### Crystals of space group P2/m: lattice parameter b and Poisson's ratio

The table lists the lattice parameter b and Poisson's ratio of 8 crystals of space group P2/m, calculated with LDA in SIESTA.

| crystal | b (Å) | Poisson's ratio |
|---|---|---|
| TiSnSe2S2 | 3.55 | 0.295 |
| Y2GaInN4 | 3.34 | 0.327 |
| Nb3W | 4.57 | 0.406 |
| BiSbTe3 | 4.33 | 0.250 |
| PtSnS4 | 3.62 | 0.234 |
| HfPtS4 | 3.56 | 0.247 |
| PtSnSe2S2 | 3.73 | 0.252 |
| TaSnSe4 | 3.63 | 0.273 |

We find no clear pattern between the lattice parameter b and the Poisson's ratio in these crystals. The Poisson's ratio ranges from 0.234 for PtSnS4 to 0.406 for Nb3W. Splitting the table, we find a mean Poisson's ratio of 0.244 for the 3 crystals that contain platinum and of 0.310 for all others.